Density and static permittivity for a set of crystals that contain oxygen

Calculated density and static permittivity are tabulated for 12 crystals that contain oxygen. Calculations were done with PBEsol in VASP 6.6.1.

| crystal | structure | density (g/cm³) | static relative permittivity |
|---|---|---|---|
| Zr3HfO8 | Amm2 | 7.3 | 52 |
| ZrHf2TiO8 | Cmmm | 7.2 | 54 |
| MgAlGaO4 | Imma | 4.4 | 9 |
| BaSrVGaO6 | F-43m | 6.2 | 68 |
| SiGe2SnO8 | P2/m | 6.0 | 13 |
| AlGa2Cu3O6 | C2/m | 5.9 | 10 |
| Ba4ZrHf2TiO12 | P4/mmm | 7.4 | 158 |
| HfO2 | P3_221 | 4.8 | 4 |
| Al3InO4 | Amm2 | 3.8 | 9 |
| RbNaTiO3 | C2/c | 3.8 | 11 |
| SiGe2SnO8 | C2 | 3.8 | 6 |
| SrHfO3 | R-3c | 7.7 | 56 |

A tendency is seen: as the static permittivity rises, the density mostly rises with it. Against this trend, the density of RbNaTiO3 (3.8 g/cm³) is lower than that of HfO2 (4.8 g/cm³), even though the static permittivity of RbNaTiO3 (11) is higher than that of HfO2 (4). Averaged over the 3 crystals that contain zirconium, the density is 7.3 g/cm³. Over the remaining crystals it is 5.2 g/cm³.